For 11 crystals of space group P-42m that contain selenium we calculated the volume per atom, density and lattice parameter c with PET-OMat-S, using UPET, and the results are collected in the following table.

| crystal | volume per atom (Å³) | density (g/cm³) | c (Å) |
|---|---|---|---|
| MgZn2CdSe4 | 25.930 | 4.670 | 5.9685 |
| NaLi2HfCuSe4 | 26.525 | 4.137 | 5.8546 |
| Cu2AuAsSe4 | 23.590 | 6.290 | 5.6763 |
| Mg4Te2SeS | 29.421 | 3.270 | 6.1585 |
| NaLi2ZrCuSe4 | 26.712 | 3.506 | 5.8737 |
| NaLi2TiCuSe4 | 25.116 | 3.410 | 5.7325 |
| Ga2FeSe4 | 24.744 | 4.901 | 5.6868 |
| NaLi2CuMoSe4 | 24.997 | 3.781 | 5.6681 |
| Hg4Te2SeS | 32.779 | 7.400 | 6.4039 |
| Zn4Te2SeS | 25.598 | 5.090 | 5.8826 |
| Zn2CdHgSe4 | 26.820 | 5.879 | 6.0541 |

Of the crystals in the table, Hg4Te2SeS has the largest lattice parameter c, at 6.4039 Å, and NaLi2CuMoSe4 has the smallest lattice parameter c, at 5.6681 Å. On the whole, the lattice parameter c goes up with the volume per atom: where the volume per atom is larger, the lattice parameter c tends to be larger too. The tendency does not hold everywhere. Compare NaLi2HfCuSe4 and Zn4Te2SeS: the volume per atom is 26.525 Å³ for NaLi2HfCuSe4 and 25.598 Å³ for Zn4Te2SeS, while the lattice parameter c is 5.8546 Å for NaLi2HfCuSe4 and 5.8826 Å for Zn4Te2SeS, so the lattice parameter c of NaLi2HfCuSe4 is smaller. A similar exception appears for NaLi2ZrCuSe4 and MgZn2CdSe4. Here the volume per atom of NaLi2ZrCuSe4 is larger, 26.712 Å³ against 25.930 Å³ for MgZn2CdSe4, but the lattice parameter c of NaLi2ZrCuSe4 is smaller: 5.8737 Å compared with 5.9685 Å. Averaged over the 3 crystals that contain tellurium, the lattice parameter c is 6.1483 Å. For the rest it is 5.8143 Å.